# Crystals of space group P6_3/mmc: calculated minimum direct gaps

Listed here are 13 crystals of space group P6_3/mmc together with their minimum direct gaps, as calculated in VASP 6.6.1 at the mBJ level. All structures used here had previously been relaxed with PBE. Mean atomic masses are taken from the chemical formula rather than from the calculations.

```
crystal  minimum direct gap (eV)  mean atomic mass (u)
NaLiS2                     2.241                 23.51
ScGaO3                     4.919                 32.54
NaBeAs                     2.613                 35.64
LiAgF2                     3.925                 38.20
ScInO3                     4.149                 41.55
GaInO3                     3.686                 46.51
AlBiO3                     2.982                 56.79
LuGaO3                     4.917                 58.54
AlAuO2                     2.755                 63.99
GaBiO3                     3.049                 65.34
LuInO3                     4.029                 67.56
AlAuSe2                    1.982                 95.47
Cs2Se                      3.027                114.93
```

Knowing the mean atomic mass of a crystal in this set gives little indication of its minimum direct gap. The largest minimum direct gap here belongs to ScGaO3 (4.919 eV), and the smallest to AlAuSe2 (1.982 eV). The 3 crystals that contain aluminium have a mean minimum direct gap of 2.573 eV. For the remainder the mean is 3.655 eV.